The table lists elastic constant C44 and Young's modulus for 18 crystals that contain nickel. I calculated every value with MACE-MPA-0, running MACE 0.3.16.

```
crystal,structure,C44 (GPa),Young's modulus (GPa)
Ni3Ru4,I4/mmm,153.9,322
CoNi6Pt,P4/mmm,130.7,261
TiNi3Ru3Mo,P4mm,130.7,240
Mn3Co3Ni4,P4mm,127.7,214
Al4Ni5Cu,P4/mmm,115.7,166
Ti2MnAl2FeNi2,P-4m2,99.6,201
TiCoNiSnO6,R3,69.7,191
Ni3RuSi3Ge,R3,69.3,178
NiPdGe,P-62m,57.8,80
Al3Ni2Au3,P4mm,54.8,92
ZrInNi2,P6_3/mmc,53.4,153
LiNiRhBi,F-43m,43.8,45
InFeCo4NiSb,R-3m,39.8,123
V2Ni6Si3Ge,P3m1,39.2,99
ZnInCdNi,P4mm,35.5,36
In4Ni3Pt,R3,32.7,73
La2CoNiSe6,R-3,17.6,49
FeNiSb,P-62m,13.0,63
```

Of all the crystals here, Ni3Ru4 has the highest elastic constant C44 (153.9 GPa) and FeNiSb the lowest (13.0 GPa). Crystals with a higher elastic constant C44 mostly have a higher Young's modulus as well, though not in every case. NiPdGe doesn't follow this. Its elastic constant C44 is higher than that of InFeCo4NiSb (57.8 GPa against 39.8 GPa), yet its Young's modulus, 80 GPa, is lower than the 123 GPa of InFeCo4NiSb. Comparing LiNiRhBi with In4Ni3Pt also breaks the pattern. With 43.8 GPa, LiNiRhBi has the higher elastic constant C44 of the two (against 32.7 GPa for In4Ni3Pt), while its Young's modulus of 45 GPa is lower than the 73 GPa of In4Ni3Pt.